The formation energy, density of states near the Fermi level and volume per atom in the following table were computed in VASP with PBE, for 9 crystals that contain lanthanum.

| crystal | formation energy (eV/atom) | DOS within 0.2 eV of the Fermi level (states/eV per atom) | volume per atom (Å³) |
|---|---|---|---|
| LaTiAl2O6 (P4/mmm) | −2.78 | 0.20 | 10.31 |
| La2TaNbN4 (P-6m2) | −1.20 | 0.15 | 13.47 |
| LaMgBN (P4/nmm) | −0.67 | 0.34 | 15.87 |
| LaMnCo (Imma) | 0.04 | 0.88 | 17.35 |
| La2AgAu4Pb (R-3m) | −0.63 | 0.40 | 23.90 |
| Sr2LaTaP4 (C2/m) | −1.03 | 0.18 | 24.51 |
| LaCeTa2Se2 (P4mm) | −0.61 | 1.30 | 26.05 |
| LaSe (rock salt) | −2.00 | 0.63 | 28.42 |
| Ba3La2Bi3 (P-4m2) | −0.59 | 1.23 | 41.71 |

On the whole, the density of states near the Fermi level tends to be higher where the formation energy is higher. La2TaNbN4 and LaTiAl2O6 go against this. The formation energy of La2TaNbN4 is higher (−1.20 eV/atom against −2.78 eV/atom), but its density of states near the Fermi level is lower than that of LaTiAl2O6 (0.15 states/eV per atom against 0.20 states/eV per atom). LaMnCo has the highest formation energy in the table, 0.04 eV/atom, and LaTiAl2O6 the lowest, −2.78 eV/atom.